## Calculated electron affinity, ionisation energy and band gap for sheets that contain sulfur

Calculations with optB86b-vdW in VASP were carried out for 10 sheets that contain sulfur, and the resulting electron affinity, ionisation energy and band gap are collected in the table. All structures were relaxed with PBE+D3(BJ) before these calculations were carried out.

```
crystal,form,electron affinity (eV),ionisation energy (eV),band gap (eV)
ZrSnS4,2 layers,6.50,6.7,0.2
Zr2Se3S,single layer,5.38,5.8,0.4
ZrS2,3 layers,5.54,6.5,0.9
Zr2HfS6,2 layers,5.47,6.5,1.0
InS,4 layers,5.00,6.1,1.1
HfS2,single layer,5.27,6.5,1.2
MoS2,"turned 180°, S over Mo",4.39,5.6,1.2
PtSnS4,2 layers,5.02,6.2,1.2
SnS2,2 layers,5.39,6.8,1.5
GaS,3 layers,4.09,6.0,1.9
```

- A higher ionisation energy mostly goes together with a larger electron affinity in this table.
- An exception is found for InS and Zr2Se3S: InS has the higher ionisation energy of the two (6.1 eV against 5.8 eV), yet its electron affinity is smaller (5.00 eV against 5.38 eV).
- The mean ionisation energy is 6.6 eV for the 3 crystals that contain tin and 6.1 eV for all others in the table.
- Of all entries, SnS2 has the highest ionisation energy, at 6.8 eV, while MoS2 has the lowest ionisation energy, at 5.6 eV.